All values in the table come from PET-OMAD-S calculations in UPET, and they cover the mean nearest-neighbour distance and surface energy of 16 films with (110) faces.

\begin{tabular}{lrrrr}
\hline
crystal & crystal structure & film & mean nearest-neighbour distance (Å) & surface energy (J/m²) \\
\hline
BN(110) & zinc blende & 3.8 Å & 1.4825 & 3.247 \\
LaC2(110) & I4/mmm & 16.8 Å & 1.7501 & 0.334 \\
LiZnN(110) & half-Heusler & 5.2 Å & 2.0324 & 1.163 \\
InN(110) & rock salt & 8.3 Å & 2.2604 & 1.667 \\
PdPtS2(110) & Pmm2 & 12.1 Å & 2.2791 & 0.875 \\
AlAgSe2(110) & I-42d & 6.3 Å & 2.4035 & 0.363 \\
ZnSe(110) & zinc blende & 17.9 Å & 2.4151 & 0.394 \\
HfSi2(110) & Cmcm & 3.6 Å & 2.4829 & 2.068 \\
ZnCu(110) & CsCl type & 10.5 Å & 2.5033 & 1.338 \\
MgSe(110) & zinc blende & 12.6 Å & 2.5303 & 0.478 \\
ZrSi2(110) & Fddd & 8.8 Å & 2.5383 & 2.026 \\
SnS(110) & Pnma & 9.4 Å & 2.5557 & 0.498 \\
WGe2(110) & I4/mmm & 4.7 Å & 2.5923 & 1.675 \\
Ti2Pd(110) & I4/mmm & 4.4 Å & 2.6035 & 1.826 \\
LaAs(110) & rock salt & 11.0 Å & 2.9745 & 0.907 \\
Sr2Si(110) & Pnma & 8.6 Å & 3.0794 & 0.546 \\
\hline
\end{tabular}

Sr2Si(110) has the largest mean nearest-neighbour distance in the table, at 3.0794 Å, and BN(110) the smallest, at 1.4825 Å. I can't see any clear relation between the surface energy and the mean nearest-neighbour distance in this table.